The table below covers 13 crystals of space group P4/mmm and gives the elastic constant C33 and minimum optical phonon frequency of each. MACE-MPA-0 calculations in MACE supply every value.

```
crystal,C33 (GPa),min. optical phonon at Γ (cm⁻¹)
NiCu2Ag,149,116
Co2NiPt,328,113
Al3Co,104,104
Fe9Ni2Pt,221,101
Ti5Cu3,170,78
Nb2AgRu,201,67
Ni6PtSn,256,66
MgZr2P3Cl,229,57
Al2CuAg,109,46
BaCaTa2O6,333,-113
TiCdSO2,149,-175
SrPbO2,162,-184
LiTi2BiO6,301,-250
```

Across these crystals, the minimum optical phonon frequency and the elastic constant C33 do not relate in any obvious pattern. The 4 crystals that contain oxygen have a mean minimum optical phonon frequency of −180 cm⁻¹. The others average 83 cm⁻¹.

A negative value in the phonon table marks an imaginary frequency, and an imaginary frequency shows that the structure is not stable in this form.